### Calculated surface energy and mean nearest-neighbour distance for films with (0001) faces that contain titanium

This table covers 6 films with (0001) faces that contain titanium. Their surface energy and mean nearest-neighbour distance were calculated in UPET at the PET-OMAD-S level.

```
crystal,crystal structure,film,surface energy (J/m²),mean nearest-neighbour distance (Å)
TiC(0001),P6_3/mmc,17.2 Å,1.9,2.07
Ti3Ga(0001),P6_3/mmc,6.9 Å,1.9,2.74
Ti(0001),hcp,9.2 Å,1.9,2.74
Ti3Ag(0001),P6_3/mmc,7.2 Å,1.8,2.80
Ti3In(0001),P6_3/mmc,9.5 Å,1.7,2.79
MgTiO3(0001),R-3,13.9 Å,1.1,1.89
```

No clear link between mean nearest-neighbour distance and surface energy appears in these data.